The maximum atomic spin moments of 9 crystals of three elements were computed at the PBE level with VASP. The table below gives the results. The mean atomic masses were derived from the formulas alone.

```
crystal    structure  mean atomic mass (u)  max. spin moment of an atom (μB)
FeNiO3           R-3                  32.5                              1.30
TiAl4W          F222                  56.6                              0.50
Y2Fe17C         C2/m                  57.0                              2.64
Ca2CoGe3      P6/mmm                  59.5                              1.45
ZrNi11Mo        Imm2                  64.1                              0.00
La3Ni5P         Imma                  82.4                              0.00
Ba3Ni4Sn8       C2/m                 106.4                              0.00
FePdSb6         C2/m                 111.6                              0.00
Fe2NiAu3       Fd-3m                 126.9                              2.77
```

The mean maximum atomic spin moment was 1.68 μB for the 4 crystals that contain iron and 0.39 μB for all other entries. Sorting by the maximum atomic spin moment did not bring the mean atomic mass into any clear order here.